## Comparing crystals of the CsCl type that contain copper by elastic constant C12, formation energy and lattice parameter a

Here are 7 crystals of the CsCl type that contain copper, each with its elastic constant C12, formation energy and lattice parameter a as calculated using PET-OMAD-S in UPET.

```
crystal	C12 (GPa)	formation energy (eV/atom)	a (Å)
TaCu	205.88	0.1942	3.0804
NbCu	194.03	0.2142	3.0906
CuPd	159.44	-0.1062	2.9613
TiCu	130.35	-0.0440	3.0358
AlCu	123.41	-0.1613	2.9552
ZnCu	120.94	-0.1064	2.9091
LaCu	56.52	-0.2123	3.5774
```

For formation energy, NbCu sits at the upper end of the table with 0.2142 eV/atom and LaCu at the lower end with -0.2123 eV/atom. As a loose trend, the elastic constant C12 is higher in those crystals whose formation energy is higher. The trend is not without exceptions. The formation energy of NbCu is higher than that of TaCu, 0.2142 eV/atom compared with 0.1942 eV/atom, but the elastic constant C12 of NbCu is lower: 194.03 GPa against 205.88 GPa.